For 16 crystals of space group Im-3 that contain oxygen, the lattice parameter a and net spin moment per atom outside the frozen 4f shells were calculated with PBE+U, using VASP, and are collected in the table that follows. Unlike the other columns, the mean atomic mass is not calculated but obtained from the formula of each crystal.

```
crystal      a (Å)  net moment per atom, without frozen 4f (μB)  mean atomic mass (u)
TmAl4Ni3O12   7.16                                        0.050                 32.25
PrMn4Fe3O12   7.53                                        1.250                 36.01
ErCr7O12      7.48                                        1.050                 36.16
HoMn4Cr3O12   7.49                                        1.250                 36.63
PrFe4Co3O12   7.50                                        0.200                 36.65
PrMn4Cu3O12   7.47                                        0.797                 37.16
NdMn4Cu3O12   7.46                                        0.797                 37.33
DyMn4Co3O12   7.43                                        1.100                 37.55
SmMn4Cu3O12   7.44                                        0.797                 37.64
DyZn3Cr4O12   7.43                                        0.450                 37.93
TbCo4Ni3O12   7.27                                        0.550                 38.14
TbCo7O12      7.17                                        0.100                 38.17
DyMn4Cu3O12   7.42                                        0.797                 38.24
DyCo3Ni4O12   7.29                                        0.100                 38.30
ErMn4Cu3O12   7.41                                        0.797                 38.48
TmMn4Cu3O12   7.40                                        0.797                 38.57
```

- Among these crystals, PrMn4Fe3O12 has the largest lattice parameter a and TmAl4Ni3O12 the smallest.
- In most cases, the crystals whose lattice parameter a is larger are also those whose net spin moment per atom outside the frozen 4f shells is larger.
- One exception is PrFe4Co3O12. Its lattice parameter a of 7.50 Å exceeds the 7.43 Å of DyMn4Co3O12, while its net spin moment per atom outside the frozen 4f shells, at 0.200 μB, is smaller than that of DyMn4Co3O12, at 1.100 μB.